Results for crystals of four elements: shear modulus and maximum zone-centre phonon frequency without LO shift

Listed below are the shear modulus and maximum zone-centre phonon frequency without LO shift of 8 crystals of four elements, each computed at the SevenNet-0 level with SevenNet 0.13.0.

```
crystal     structure  shear modulus (GPa)  max. phonon at Γ, no LO shift (cm⁻¹)
Li2TaPO6           R3                110.5                                938.30
K2TiTeO6         Amm2                 79.0                                682.62
Li3LaSeC         P3m1                 36.2                                574.85
AlIn4AsP4          Cm                 27.6                                386.51
TaWMoP3          P3m1                 62.9                                383.54
Mg2ZnCd3S6       P2/m                 22.9                                304.62
ZrHfRe2W2        Imm2                 31.1                                174.38
Sn4PbTe4Se     I4/mmm                 20.4                                117.35
```

A tendency was seen for the shear modulus to be higher in crystals with a higher maximum zone-centre phonon frequency without LO shift. For Li3LaSeC and TaWMoP3, the relation was reversed: Li3LaSeC had the higher maximum zone-centre phonon frequency without LO shift (574.85 cm⁻¹, compared with 383.54 cm⁻¹), yet its shear modulus (36.2 GPa) was lower than that of TaWMoP3 (62.9 GPa). The calculations say nothing about whether each of these crystals can be prepared. Some have only been proposed in theory.